My calculations with rVV10 in VASP 6.6.1 gave the maximum atomic spin moments of the 10 crystals that contain oxygen shown in the table. The atomic positions and cell shapes come from a relaxation that I had done before with PBEsol. The column with the mean atomic mass only depends on the formula, so it is not a calculated result.

```json
[
  {"crystal": "NbRu2PbO6", "structure": "P4/mmm", "max. spin moment of an atom (μB)": 0.18, "mean atomic mass (u)": 60},
  {"crystal": "ZrRu2PbO6", "structure": "P4/mmm", "max. spin moment of an atom (μB)": 0.49, "mean atomic mass (u)": 60},
  {"crystal": "SrRuO3", "structure": "I4/mcm", "max. spin moment of an atom (μB)": 1.28, "mean atomic mass (u)": 47},
  {"crystal": "ZnCuSn2O6", "structure": "R3", "max. spin moment of an atom (μB)": 0.63, "mean atomic mass (u)": 46},
  {"crystal": "Cu2SnO4", "structure": "spinel", "max. spin moment of an atom (μB)": 0.62, "mean atomic mass (u)": 44},
  {"crystal": "Sr2FeRuO6", "structure": "P4/mmm", "max. spin moment of an atom (μB)": 2.77, "mean atomic mass (u)": 43},
  {"crystal": "SrCaRu2O6", "structure": "I-42m", "max. spin moment of an atom (μB)": 1.31, "mean atomic mass (u)": 43},
  {"crystal": "Sr2TiFeO6", "structure": "P4/mmm", "max. spin moment of an atom (μB)": 2.69, "mean atomic mass (u)": 37},
  {"crystal": "Sr2AlFeO6", "structure": "P4/mmm", "max. spin moment of an atom (μB)": 2.37, "mean atomic mass (u)": 35},
  {"crystal": "VPO4", "structure": "Cmmm", "max. spin moment of an atom (μB)": 1.36, "mean atomic mass (u)": 24}
]
```

- The maximum atomic spin moment ranges from 0.18 μB for NbRu2PbO6 to 2.77 μB for Sr2FeRuO6.
- There is a rough trend in the table. The crystals with a larger maximum atomic spin moment usually have a lower mean atomic mass.
- For Sr2FeRuO6 and VPO4, the relation is reversed. The maximum atomic spin moment of Sr2FeRuO6 is larger (2.77 μB against 1.36 μB), but its mean atomic mass is higher (43 u against 24 u).
- SrRuO3 is another exception: its maximum atomic spin moment is larger than that of Cu2SnO4 (1.28 μB against 0.62 μB), but its mean atomic mass is higher (47 u against 44 u).
- The 3 crystals that contain iron have a mean maximum atomic spin moment of 2.61 μB, while the others have a mean of 0.84 μB.